## Calculated band gaps of crystals that contain rubidium

For 8 crystals that contain rubidium, the band gaps below were computed with LDA using Quantum ESPRESSO 7.5. Before these calculations, the structures were relaxed using r2SCAN. The mean atomic mass follows directly from the formula. Band gaps calculated with LDA usually fall below the measured ones.

| crystal | band gap (eV) | mean atomic mass (u) |
|---|---|---|
| Rb2CoF6 (Fm-3m) | 0.00 | 38 |
| RbHgBr3 (cubic perovskite) | 0.00 | 105 |
| Rb2WCl6 (Fm-3m) | 0.00 | 63 |
| CsRbPdIBr5 (Imm2) | 0.21 | 95 |
| RbTiCuN2 (P-4m2) | 0.69 | 45 |
| RbNiF3 (cubic perovskite) | 0.80 | 40 |
| Rb2SnBr6 (Fm-3m) | 1.06 | 85 |
| Rb2SnCl6 (Fm-3m) | 2.30 | 56 |

Here band gap and mean atomic mass vary without a clear connection.